The table gives calculated elastic constant C44 and bulk modulus for 10 crystals of space group R-3. The calculations were done in UPET at the PET-OMat-S level. The mean atomic mass column is simply worked out from each formula.

```
crystal   C44 (GPa)  bulk modulus (GPa)  mean atomic mass (u)
W3MoO12      204.92                 169                    52
NbAl10Co      60.16                 101                    35
Al10CoW       58.10                 115                    43
NdMo6Te8      33.68                  57                   116
MnPtF6        32.34                  22                    46
KSbN2O8       30.07                  42                    26
V3CrTe6       26.89                  47                    97
FeAgC2O6      17.42                  78                    28
VInO3          7.51                  17                    43
RbAgC2N2       2.98                  10                    41
```

Of all the crystals in the table, W3MoO12 has the highest elastic constant C44 (204.92 GPa) and RbAgC2N2 the lowest (2.98 GPa). In general, the elastic constant C44 and the bulk modulus go up together, although not in every case. MnPtF6 and FeAgC2O6 depart from this pattern. The elastic constant C44 is higher for MnPtF6 (32.34 GPa) than for FeAgC2O6 (17.42 GPa), yet the bulk modulus of MnPtF6, at 22 GPa, is lower than the 78 GPa found for FeAgC2O6.